### Density and volume per atom of crystals of two elements

The density and volume per atom of 11 crystals of two elements were calculated with LDA in GPAW and are tabulated below. The mean atomic mass follows directly from the composition and is not a result of the calculations.

| crystal | structure | density (g/cm³) | mean atomic mass (u) | volume per atom (Å³) |
|---|---|---|---|---|
| ScF3 | ReO3 type | 2.72 | 25 | 15.575 |
| SiSn | Imm2 | 4.68 | 73 | 26.062 |
| Ga6O | R-3m | 5.10 | 62 | 20.202 |
| AlTe | rock salt | 5.42 | 77 | 23.680 |
| NaCu2 | cubic Laves | 5.79 | 50 | 14.348 |
| Zn3Sn | Cu3Au type | 7.86 | 79 | 16.637 |
| CuMo | WC type | 9.98 | 80 | 13.275 |
| CuPd2 | I4/mmm | 11.63 | 92 | 13.150 |
| TaAg | CsCl type | 14.29 | 144 | 16.778 |
| CdAu | Pmma | 14.58 | 155 | 17.619 |
| Au3Sn | P-6m2 | 15.91 | 177 | 18.512 |

ScF3 has the lowest density (2.72 g/cm³), and Au3Sn the highest (15.91 g/cm³). Mean atomic mass and density tend to rise together, a higher mean atomic mass mostly going with a higher density. The tendency does not hold for SiSn and NaCu2: the mean atomic mass of SiSn is higher (73 u against 50 u), while its density is lower (4.68 g/cm³ against 5.79 g/cm³). SiSn is less dense than NaCu2 despite its heavier atoms, because they take up more room, with a volume per atom of 26.062 Å³ against 14.348 Å³.